Calculated values of defect formation energy, outward shift of the neighbours and maximum shift of a host atom for 18 point defects in crystals that contain molybdenum follow. Method: LDA. Program: VASP 6.6.1.

| crystal | crystal structure | defect | defect formation energy (eV) | mean outward shift of neighbours (Å) | max. shift of a host atom (Å) |
|---|---|---|---|---|---|
| Ba2Sr2RuMoO8 | Amm2 | O vacancy (site 5 of 5), cell of 27 atoms | 5.34 | −0.106 | 0.400 |
| MoS2 | – | Mo vacancy, sheet, cell of 35 atoms | 4.57 | 0.061 | 0.069 |
| ZrHfMoN3 | P3m1 | N vacancy (site 1 of 6), cell of 47 atoms | 4.23 | 0.022 | 0.036 |
| Re3MoO12 | Im-3m | O vacancy (next to 1 Mo and 1 Re), cell of 31 atoms | 4.19 | 0.079 | 0.088 |
| Mo3Si | Pm-3n | Si vacancy, cell of 31 atoms | 3.69 | −0.029 | 0.030 |
| K2MoCl6 | Fm-3m | K vacancy, cell of 35 atoms | 3.56 | 0.011 | 0.063 |
| WMo2Si6 | C222 | Mo vacancy, cell of 35 atoms | 3.03 | −0.070 | 0.111 |
| Mn2MoSnO7 | Cm | O vacancy (site 1 of 5), cell of 32 atoms | 3.02 | −0.183 | 0.735 |
| TiMoN2 | P-3m1 | Mo vacancy, cell of 35 atoms | 2.87 | 0.066 | 0.226 |
| TaWMoP3 | P3m1 | Mo vacancy, cell of 23 atoms | 2.50 | −0.080 | 0.087 |
| NbCr2Al2MoC2 | P3m1 | Mo vacancy, cell of 31 atoms | 2.32 | −0.112 | 0.113 |
| Al10WMo | P312 | Al vacancy (site 2 of 5), cell of 35 atoms | 2.00 | −0.041 | 0.135 |
| WMo3N2 | Pmm2 | W vacancy (site 1 of 2), cell of 23 atoms | 1.12 | −0.010 | 0.110 |
| MoN | P6_3mc | N vacancy (site 2 of 2), cell of 31 atoms | 0.81 | 0.029 | 0.103 |
| WMoN2 | Pmm2 | N vacancy (next to 2 Mo and 4 W), cell of 31 atoms | 0.76 | −0.020 | 0.053 |
| WMo3N4 | P-3m1 | W-on-Mo antisite (site 1 of 2), cell of 32 atoms | 0.25 | −0.012 | 0.013 |
| Mo2BC | R-3m | B vacancy, cell of 27 atoms | −0.05 | 0.093 | 0.114 |
| W2MoN3 | P-6m2 | W vacancy, cell of 23 atoms | −0.99 | 0.048 | 0.117 |

- Across these crystals, defect formation energy and outward shift of the neighbours vary without a clear connection.
- For the Mo vacancy in WMo2Si6 the defect formation energy is 3.03 eV and the outward shift of the neighbours is −0.070 Å. For the O vacancy in Mn2MoSnO7 they are 3.02 eV and −0.183 Å, so only the outward shift of the neighbours differs clearly.
- The 3 crystals that contain oxygen have a mean defect formation energy of 4.18 eV, the others one of 2.04 eV.
- The highest defect formation energy belongs to the O vacancy in Ba2Sr2RuMoO8 (5.34 eV), the lowest defect formation energy to the W vacancy in W2MoN3 (−0.99 eV).

The defects are neutral, and their energies refer to atoms exchanged with the pure elements.